**Calculated effective hole mass and minimum direct gap for crystals that contain selenium**

For 8 crystals that contain selenium, effective hole mass and minimum direct gap were calculated with r2SCAN+rVV10 using the unnamed plane-wave code. The results are tabulated below. All structures had been relaxed with PBE+D3(BJ) before these calculations. The mean atomic mass is not a calculated result but follows from the formula.

```
crystal          hole mass (mₑ)  mean atomic mass (u)  minimum direct gap (eV)
In4TeSe2S (Cm)            0.179                 97.11                      0.6
InSe (P-6m2)              0.182                 96.90                      0.7
Ga2TeSe (P-6m2)           0.208                 86.50                      0.5
Ga4TeSe3 (P3m1)           0.219                 80.43                      0.9
Ga6TeSe3S2 (Cm)           0.309                 70.58                      1.3
W2SeS3 (Cm)               0.642                 90.47                      1.7
W2Mo2SeS7 (Pm)            0.684                 71.91                      1.5
SnSeS (C2/m)              0.743                 76.58                      1.2
```

Where the effective hole mass is larger, the minimum direct gap is mostly larger as well. An exception: the effective hole mass of SnSeS is larger than that of W2SeS3 (0.743 mₑ against 0.642 mₑ), whereas its minimum direct gap is smaller (1.2 eV against 1.7 eV).